### Mean nearest-neighbour distance, effective hole mass, density and effective electron mass of crystals of space group I-4m2

The following table gives calculated values for the mean nearest-neighbour distance, effective hole mass, density and effective electron mass of 6 crystals of space group I-4m2. All values come from HSE06 calculations performed in the unnamed plane-wave code.

| crystal | mean nearest-neighbour distance (Å) | hole mass (mₑ) | density (g/cm³) | electron mass (mₑ) |
|---|---|---|---|---|
| Zn3Be2SeS4 | 2.25 | 0.44 | 3.9 | 0.262 |
| Ga2CuPS2 | 2.33 | 0.40 | 4.2 | 0.199 |
| Zn3Cd2SeS4 | 2.43 | 0.43 | 4.6 | 0.173 |
| Zn3Hg2SeS4 | 2.43 | 0.35 | 5.9 | 0.136 |
| Ga5In3Sb8 | 2.70 | 0.06 | 5.6 | 0.026 |
| Ga3In5Sb8 | 2.72 | 0.06 | 5.6 | 0.022 |

The density is highest for Zn3Hg2SeS4, with 5.9 g/cm³, and lowest for Zn3Be2SeS4, with 3.9 g/cm³. A higher density is usually accompanied by a smaller effective electron mass in this table. Not every pair follows the trend. Zn3Hg2SeS4, whose density is higher than that of Ga3In5Sb8 (5.9 g/cm³ versus 5.6 g/cm³), has an effective electron mass of 0.136 mₑ, which is larger than the 0.022 mₑ found for Ga3In5Sb8.